Results for crystals that contain oxygen, formation energy and mean nearest-neighbour distance

Below, the formation energy and mean nearest-neighbour distance of 12 crystals that contain oxygen are shown. These values were obtained from SevenNet-0+D3(BJ) calculations in SevenNet 0.13.0. The mean atomic mass is not a result of the calculations. It follows from the formula.

| crystal | structure | formation energy (eV/atom) | mean atomic mass (u) | mean nearest-neighbour distance (Å) |
|---|---|---|---|---|
| Si3SnO8 | C2/m | -2.419 | 27.58 | 1.810 |
| K2BaMgP2O8 | P-3m1 | -2.710 | 30.70 | 1.836 |
| BaSrTi2O6 | I4mm | -3.242 | 41.67 | 2.086 |
| Zr2HfTiO8 | C222 | -3.343 | 44.73 | 2.023 |
| ZrAl2PbO6 | R32 | -2.655 | 44.84 | 1.974 |
| NaNbSb2O6 | P4mm | -1.696 | 45.54 | 2.089 |
| GaInO3 | Cm | -1.730 | 46.51 | 1.968 |
| BaGa2O4 | P6_322 | -2.287 | 48.68 | 1.993 |
| Ba2ZrTiO6 | Pmm2 | -3.277 | 50.97 | 2.152 |
| Sr2TaGaO6 | C2/m | -2.894 | 52.19 | 2.103 |
| SrHfTiPbO6 | Pmmm | -2.942 | 61.72 | 2.154 |
| LiHf2BiO6 | P4/mmm | -2.645 | 66.89 | 2.193 |

The mean atomic mass and the mean nearest-neighbour distance tend to rise together. A higher mean atomic mass is mostly found with a larger mean nearest-neighbour distance. One exception is GaInO3 compared with BaSrTi2O6: GaInO3 has the higher mean atomic mass of the two (46.51 u against 41.67 u), yet its mean nearest-neighbour distance is smaller (1.968 Å against 2.086 Å).

A further exception is given by BaGa2O4 and NaNbSb2O6. The mean atomic mass of BaGa2O4 is higher, 48.68 u compared with 45.54 u. Its mean nearest-neighbour distance, however, is smaller: 1.993 Å for BaGa2O4, 2.089 Å for NaNbSb2O6. The mean nearest-neighbour distance ranges from 1.810 Å for Si3SnO8 to 2.193 Å for LiHf2BiO6.